A table of minimum direct gaps for crystals that contain lead

This table gives calculated values of minimum direct gaps for 11 crystals that contain lead. The calculations were done with HSE03 in VASP 6.6.1. The crystal structures used here had already been relaxed with PBE, which is a different method. The mean atomic mass in the table is not a result of the calculations. It follows directly from the chemical formula.

```
crystal,mean atomic mass (u),minimum direct gap (eV)
HgPbTe2 (R3m),165.75,0.8
Pb3Te2S (P-3m1),151.48,1.0
Pb5TeS4 (R-3m),129.18,0.9
Pb3SeS2 (C2/m),127.45,0.8
Mg2Pb3Se5 (I4/mmm),106.51,1.0
Cs2PbO3 (Cmc2_1),86.84,2.5
HfTi2Pb3O9 (Pmm2),69.32,3.4
Ti2SnPb3O9 (Pmm2),65.34,2.9
ZrTiPb2O6 (P4mm),64.95,3.9
ZrTiPb2O6 (Pmm2),64.95,3.5
SrSn2PbO6 (P4/mmm),62.82,3.3
```

As a rule, crystals with a larger minimum direct gap have a lower mean atomic mass, though there are exceptions. Compare Pb3Te2S with Pb3SeS2. Although Pb3Te2S has the larger minimum direct gap of the two (1.0 eV and 0.8 eV), its mean atomic mass of 151.48 u is higher than the 127.45 u of Pb3SeS2.